Calculated bulk modulus and Young's modulus of crystals of space group R-3m

For 14 crystals of space group R-3m, the table gives bulk modulus and Young's modulus as calculated with PET-OMAD-S in UPET.

| crystal | bulk modulus (GPa) | Young's modulus (GPa) |
|---|---|---|
| Ti3VC2N2 | 273.7 | 428.00 |
| Ti4VC5 | 264.1 | 398.05 |
| Ta2NbB6 | 263.8 | 452.56 |
| Hf5CN4 | 258.1 | 404.58 |
| Zr2TaB6 | 229.9 | 471.20 |
| Hf2AsC | 169.5 | 251.32 |
| NaCoO2 | 151.9 | 214.33 |
| Hf2AlC | 123.2 | 200.41 |
| SnN3 | 98.7 | 103.91 |
| Al2SbP | 79.8 | 91.36 |
| Mg6AsP3 | 57.3 | 97.38 |
| In2TeS | 52.3 | 47.22 |
| LiBiTe2 | 30.7 | 43.64 |
| K4HgP2 | 17.5 | 20.70 |

A tendency is clear: where the bulk modulus is higher, the Young's modulus is mostly higher too. Against the trend, the Young's modulus of Ti4VC5 (398.05 GPa) is lower than that of Zr2TaB6 (471.20 GPa), even though the bulk modulus of Ti4VC5 is higher, 264.1 GPa against 229.9 GPa. At the top of the range, Zr2TaB6 reaches a Young's modulus of 471.20 GPa. At the bottom stands K4HgP2 with 20.70 GPa. For the 3 crystals that contain phosphorus, the mean Young's modulus comes to 69.81 GPa. The other crystals give a mean of 274.11 GPa.